For 16 films that contain nickel, the surface energy and work function were calculated with PBEsol, using SIESTA, and are given in the following table.

| crystal | crystal structure | film | surface energy (J/m²) | work function (eV) |
|---|---|---|---|---|
| NiPtGe2(010) | P2_1/m | 3.6 Å | 1.4 | 4.88 |
| TiNiSi2(100) | Pmn2_1 | 3.8 Å | 1.8 | 4.38 |
| Ni3Sn(0001) | P6_3/mmc | 8.4 Å | 1.9 | 4.69 |
| HfGaNi2As(100) | I4mm | 5.7 Å | 1.9 | 4.21 |
| Al6Ni5Cu(010) | Cmmm | 12.2 Å | 1.9 | 4.59 |
| NiGe(110) | Pnma | 8.7 Å | 2.0 | 4.38 |
| Ti2Co2NiSi4(11-20) | P3m1 | 3.7 Å | 2.0 | 3.48 |
| Ni2SiGe(010) | Pmn2_1 | 15.7 Å | 2.1 | 4.53 |
| Co2NiSiGe(11-20) | P3m1 | 5.7 Å | 2.2 | 4.76 |
| NiRuSi2(001) | P2_1 | 13.7 Å | 2.3 | 4.41 |
| CoNiCu2(110) | Pmmm | 4.1 Å | 2.3 | 4.94 |
| MnAlNi2(110) | Heusler | 4.0 Å | 2.3 | 4.39 |
| Mn2CoNiP2(100) | Pmn2_1 | 6.8 Å | 2.5 | 4.37 |
| MnFeNiPt(11-20) | R3m | 5.3 Å | 2.6 | 4.07 |
| Ni2Pt(110) | I4/mmm | 3.7 Å | 2.8 | 5.10 |
| Ni2B(101) | I4/mcm | 4.8 Å | 2.9 | 4.90 |

The work function ranges from 3.48 eV for Ti2Co2NiSi4(11-20) to 5.10 eV for Ni2Pt(110). A relation between the work function and the surface energy is not apparent from these data. For NiPtGe2(010) and Ni2B(101), nearly equal values of work function (4.88 eV, 4.90 eV) are accompanied by clearly different values of surface energy (1.4 J/m², 2.9 J/m²).